This table gathers calculated values of mean nearest-neighbour distance and surface energy for 19 films with (111) faces. The calculations used MACE-MPA-0 and were run in MACE.

```
crystal       crystal structure    film  mean nearest-neighbour distance (Å)  surface energy (J/m²)
Li2O(111)          antifluorite  10.6 Å                                 1.99                  0.433
NiSi2(111)             fluorite   6.2 Å                                 2.32                  1.111
CeO2(111)              fluorite   9.5 Å                                 2.35                  0.582
Na2O(111)          antifluorite   9.6 Å                                 2.41                  0.298
FeNi3(111)           Cu3Au type   8.1 Å                                 2.45                  2.298
Co(111)                     fcc   4.0 Å                                 2.45                  2.207
Al2Cu(111)         antifluorite   9.9 Å                                 2.47                  1.142
Fe3W(111)            Cu3Au type   6.2 Å                                 2.51                  2.639
Ru(111)                     fcc   8.8 Å                                 2.61                  2.266
Cu3Au(111)           Cu3Au type   6.6 Å                                 2.61                  0.984
TiPd3(111)           Cu3Au type   8.9 Å                                 2.62                  1.501
TaIr3(111)           Cu3Au type   4.5 Å                                 2.64                  2.550
Rh(111)                     fcc   6.5 Å                                 2.71                  1.896
Mg2Si(111)         antifluorite  14.6 Å                                 2.72                  0.654
Ru3Sb(111)           Cu3Au type   6.8 Å                                 2.72                  1.443
Te(111)                   Pm-3m   3.6 Å                                 2.84                  0.321
Al(111)                     fcc   9.3 Å                                 2.85                  0.784
LuGa3(111)           Cu3Au type  12.2 Å                                 2.91                  0.899
Cs2SnI6(111)              Fm-3m   7.0 Å                                 3.19                  0.035
```

No clear trend links the surface energy to the mean nearest-neighbour distance within this table. In this set, the surface energy spans 0.035 J/m² (Cs2SnI6(111)) to 2.639 J/m² (Fe3W(111)).